## Calculated elastic constant C33, formation energy and shear modulus of crystals of four elements

The table lists the elastic constant C33, formation energy and shear modulus of 14 crystals of four elements, calculated with MACE-MPA-0 in MACE. The column of mean atomic mass is taken from the formula alone.

| crystal | C33 (GPa) | mean atomic mass (u) | formation energy (eV/atom) | shear modulus (GPa) |
|---|---|---|---|---|
| FeCo2Ni2Pt3 (P4mm) | 246.06 | 110 | -0.08 | 87 |
| TiTa2Co8Mo (P3m1) | 306.83 | 81 | -0.19 | 73 |
| YCd4SbS4 (P4/mmm) | 71.97 | 79 | -0.63 | 19 |
| ZnPbBi2O6 (R3) | 91.56 | 79 | -1.28 | 21 |
| BaCaTa2O6 (P4/mmm) | 333.35 | 64 | -2.96 | 60 |
| TiTaNbN3 (I4mm) | 442.42 | 61 | -1.24 | 99 |
| KLiBi2O6 (R3) | 106.25 | 56 | -1.25 | 37 |
| MgZn5TeS5 (P3m1) | 117.94 | 53 | -0.77 | 20 |
| NaLaSO (P4/nmm) | 100.09 | 52 | -2.36 | 30 |
| NbSi4Ge4C (R3m) | 149.96 | 51 | 0.26 | 20 |
| InAgGe2O6 (R-3) | 69.84 | 46 | -1.44 | 22 |
| ZnBe3Se2S2 (P3m1) | 176.66 | 39 | -0.85 | 43 |
| ZrTiCrN3 (P3m1) | 384.03 | 39 | -1.29 | 116 |
| RbGaSiO4 (P6_3) | 164.59 | 35 | -2.50 | 35 |

ZrTiCrN3 has the highest shear modulus in the table, 116 GPa, and YCd4SbS4 the lowest, 19 GPa. The elastic constant C33 mostly rises with the shear modulus: a higher shear modulus tends to come with a higher elastic constant C33. The trend fails for NaLaSO against NbSi4Ge4C. With the higher shear modulus (30 GPa against 20 GPa), NaLaSO has the lower elastic constant C33 (100.09 GPa against 149.96 GPa).